The table below lists density and elastic constant C11 for 10 crystals that contain phosphorus, all calculated with PBE in the unnamed plane-wave code.

\begin{tabular}{lrrr}
\hline
crystal & structure & density (g/cm³) & C11 (GPa) \\
\hline
ZrNiP2 & P4/nmm & 6.02 & 257.3 \\
HfTiSbP & P6\_3mc & 8.10 & 178.7 \\
InBSbP & R3m & 5.17 & 130.0 \\
AlIn3As2P2 & R3m & 4.58 & 105.3 \\
Cd3Sb2P4 & P-43m & 4.80 & 70.4 \\
Mg2PbP2 & P-4m2 & 4.73 & 83.5 \\
InP & zinc blende & 4.58 & 86.9 \\
NiPb3P4 & I-42m & 6.39 & 70.2 \\
Al2AsP & R3m & 3.00 & 140.2 \\
CdSnP2 & I-42d & 4.65 & 82.6 \\
\hline
\end{tabular}

HfTiSbP comes out with the highest density, 8.10 g/cm³. The lowest density belongs to Al2AsP, at 3.00 g/cm³. We see no clear connection between density and elastic constant C11 for these crystals. If we group the 3 crystals that contain antimony on their own, their density averages 6.02 g/cm³. The others average 4.85 g/cm³.